Computed mean nearest-neighbour distance, band gap and formation energy for crystals of three elements

We ran r2SCAN calculations in VASP 6.6.1 for 9 crystals of three elements. The table shows the resulting mean nearest-neighbour distance, band gap and formation energy.

```
crystal            mean nearest-neighbour distance (Å)  band gap (eV)  formation energy (eV/atom)
TiNbSe4 (Pmn2_1)                                  2.53           0.00                      −0.988
Mg6AgSb (Amm2)                                    2.93           0.00                      −0.086
Ge4SeS3 (C2/m)                                    2.71           0.00                      −0.140
Ga2BP3 (Imm2)                                     2.11           1.05                      −0.374
Cu2SiS3 (Cc)                                      2.17           1.65                      −0.564
CsVBr3 (P6_3/mmc)                                 2.88           1.68                      −1.752
Cs3AgS (P6_3/mmc)                                 3.48           1.88                      −0.581
YAgSe2 (P3m1)                                     2.68           2.13                      −1.426
PbZrO3 (Pnma)                                     2.19           3.15                      −2.755
```

Where the formation energy is higher, the band gap is usually smaller. The trend fails for Ga2BP3 and TiNbSe4. Ga2BP3 has the higher formation energy of the two, −0.374 eV/atom against −0.988 eV/atom. Still, its band gap is larger, at 1.05 eV against 0.00 eV.